The 8 crystals that contain phosphorus in the table are listed with their formation energy, density, mean nearest-neighbour distance and minimum direct gap. These were obtained from calculations with PBE in VASP 6.6.1.

| crystal | formation energy (eV/atom) | density (g/cm³) | mean nearest-neighbour distance (Å) | minimum direct gap (eV) |
|---|---|---|---|---|
| GaSbAsP (R3m) | −0.014 | 4.192 | 2.5177 | 0.57 |
| AlGa2In3P6 (P3m1) | −0.320 | 4.084 | 2.4538 | 0.47 |
| ZnSiP2 (I-42d) | −0.328 | 3.337 | 2.2981 | 1.36 |
| Ga10SbAsP8 (Pm) | −0.355 | 4.318 | 2.3964 | 0.26 |
| Ga2AsP (P-4m2) | −0.377 | 4.581 | 2.4207 | 0.81 |
| Al6As5P (Cm) | −0.509 | 3.405 | 2.4417 | 1.72 |
| B8PN7 (Cm) | −0.867 | 3.379 | 1.5912 | 0.78 |
| AlPO4 (P6_3mc) | −2.663 | 1.887 | 1.5639 | 5.33 |

The highest formation energy belongs to GaSbAsP (−0.014 eV/atom), the lowest formation energy to AlPO4 (−2.663 eV/atom). A higher formation energy generally goes with a larger mean nearest-neighbour distance. An exception: ZnSiP2, with a higher formation energy than Al6As5P (−0.328 eV/atom against −0.509 eV/atom), has a mean nearest-neighbour distance of 2.2981 Å, which is smaller than the 2.4417 Å of Al6As5P. Of the crystals in the table, 4 contain gallium. Their mean formation energy is −0.267 eV/atom, against −1.092 eV/atom for the remaining ones.

The calculations leave open whether each of these crystals can be made. Some have so far only been described on paper.